We calculate the density of states near the Fermi level and degree of spin polarisation near the Fermi level of 10 crystals that contain lithium with PBE in GPAW and collect the values in the table below. The structures come from a prior relaxation with PBEsol. The mean atomic mass does not come from the calculations. It follows from the formula.

| crystal | DOS within 0.2 eV of the Fermi level (states/eV per atom) | degree of spin polarisation (%) | mean atomic mass (u) |
|---|---|---|---|
| LiNiO2 (R-3m) | 0.59 | 100.00 | 24.4 |
| Li2NbOsO6 (R-3) | 0.43 | 46.46 | 39.3 |
| LiMnAs (P4/nmm) | 0.40 | 11.30 | 45.6 |
| Li4In2CoCu (R3m) | 0.53 | 21.17 | 47.5 |
| Li4In2CoAg (R3m) | 0.56 | 28.84 | 53.0 |
| Li6FePb2 (P-62m) | 0.78 | 64.78 | 56.9 |
| Li6CoPb2 (P-62m) | 0.63 | 57.20 | 57.2 |
| LiTlFe2 (P6_3/mmc) | 0.83 | 50.10 | 80.8 |
| LiTlCo2 (P6_3/mmc) | 1.04 | 60.04 | 82.3 |
| LiFePt2 (P4/mmm) | 0.73 | 53.27 | 113.2 |

LiNiO2 has the highest degree of spin polarisation near the Fermi level in the table, 100.00 %, and LiMnAs the lowest, 11.30 %. In most pairs of crystals, the one with the higher degree of spin polarisation near the Fermi level also has the higher density of states near the Fermi level. LiNiO2 and LiTlFe2 go against this tendency: LiNiO2 has the higher degree of spin polarisation near the Fermi level (100.00 % against 50.10 %), yet its density of states near the Fermi level is lower (0.59 states/eV per atom against 0.83 states/eV per atom).